# Crystals of space group Cmc2_1: band gap on the k-point mesh, net spin moment per atom and volume per atom

Using VASP, the band gap on the k-point mesh, net spin moment per atom and volume per atom were calculated at the PBE+U level for 17 crystals of space group Cmc2_1, and the values are summarised in the following table. A gap below 0.1 eV counts as zero.

| crystal | gap on the k-point mesh (eV) | net moment per atom (μB) | volume per atom (Å³) |
|---|---|---|---|
| SrMn4AlO7 | 0.20 | 0.077 | 13.40 |
| Ba2GdInSe5 | 1.10 | 0.778 | 31.03 |
| ScNb2Ni2O9 | 0.00 | 0.214 | 12.67 |
| KMn4SbO7 | 0.61 | 0.000 | 14.08 |
| Cs2VCuO4 | 1.99 | 0.000 | 21.12 |
| SrGd2Nb2O9 | 2.58 | 0.000 | 14.22 |
| Mn3Ag2SnO8 | 0.17 | 0.786 | 12.45 |
| BaNiF4 | 5.70 | 0.000 | 15.14 |
| Nb2Cr2PbO9 | 1.31 | 0.429 | 13.57 |
| Mn2CoBiO6 | 0.53 | 0.400 | 12.66 |
| Eu2Ir3Pb5 | 0.00 | 1.417 | 24.69 |
| Lu3NiO6 | 1.54 | 0.300 | 12.48 |
| SrNb2Co2O9 | 1.50 | 0.000 | 13.19 |
| MnAg2O3 | 0.00 | 0.500 | 14.89 |
| NiHg2OF4 | 1.01 | 0.250 | 17.38 |
| V2GeO5 | 1.86 | 0.000 | 11.26 |
| Ba2CaV2O7 | 1.18 | 0.000 | 13.82 |

In general, the band gap on the k-point mesh tends to be smaller where the net spin moment per atom is larger. This tendency is not without exceptions. Ba2GdInSe5 has a larger net spin moment per atom than ScNb2Ni2O9 (0.778 μB against 0.214 μB), yet its band gap on the k-point mesh is larger (1.10 eV against 0.00 eV). Separating the table into the 14 crystals that contain oxygen and the others gives mean net spin moments per atom of 0.211 μB and 0.732 μB respectively.